## Calculated values of minimum direct gaps for crystals that contain silicon

For 9 crystals that contain silicon, the following table gives the minimum direct gaps. These values come from calculations with HSE06@PBE, carried out in GPAW 26.7.0. It should be kept in mind that the geometries come from a prior relaxation with r2SCAN+D3(BJ). While the other values are calculated, the mean atomic mass simply follows from the chemical formula of each crystal.

```
crystal         minimum direct gap (eV)  mean atomic mass (u)
SiH (P-3m1)                       2.900                  14.5
Si2H2O3 (R-3)                     8.257                  15.2
SiC (P6_3/mmc)                    2.523                  20.0
Si3GeC2O4 (C2)                    3.772                  24.5
SiP2 (Pbam)                       1.834                  30.0
SiPCl (Cc)                        1.493                  31.5
SiSeS (P3m1)                      2.220                  46.4
SiBr4 (P-43m)                     4.824                  69.5
SiBr4 (P2_1/c)                    5.449                  69.5
```

Si2H2O3 stands out with a minimum direct gap of 8.257 eV, the largest in the table, while the minimum direct gap of SiPCl, at 1.493 eV, is the smallest. Knowing the minimum direct gap of a crystal in this table tells us little about its mean atomic mass, since the two are not related in any evident way.